**Table of density of states near the Fermi level and lattice parameter a for crystals of space group C2 that contain tungsten**

Data: density of states near the Fermi level and lattice parameter a of 7 crystals of space group C2 that contain tungsten, each value calculated in VASP 6.6.1 with PBEsol.

| crystal | DOS within 0.2 eV of the Fermi level (states/eV per atom) | a (Å) |
|---|---|---|
| TaNb2Al2W3 | 0.97 | 7.1151 |
| Nb2WCN2 | 0.12 | 6.4091 |
| Ta2W2MoN5 | 0.41 | 6.4023 |
| ZrWSi2Ge2 | 0.35 | 4.8993 |
| HfWSi2Ge2 | 0.33 | 4.8757 |
| Ti2WSi2Ge4 | 0.30 | 4.8003 |
| TiWSi2Ge2 | 0.42 | 4.7501 |

- For these crystals, the density of states near the Fermi level gives no clear indication of the lattice parameter a.
- Series with one element going down a group: TiWSi2Ge2 0.42 states/eV per atom, ZrWSi2Ge2 0.35 states/eV per atom, HfWSi2Ge2 0.33 states/eV per atom. The density of states near the Fermi level falls throughout.
- In the table, TaNb2Al2W3 has the highest density of states near the Fermi level, at 0.97 states/eV per atom, and Nb2WCN2 has the lowest density of states near the Fermi level, at 0.12 states/eV per atom.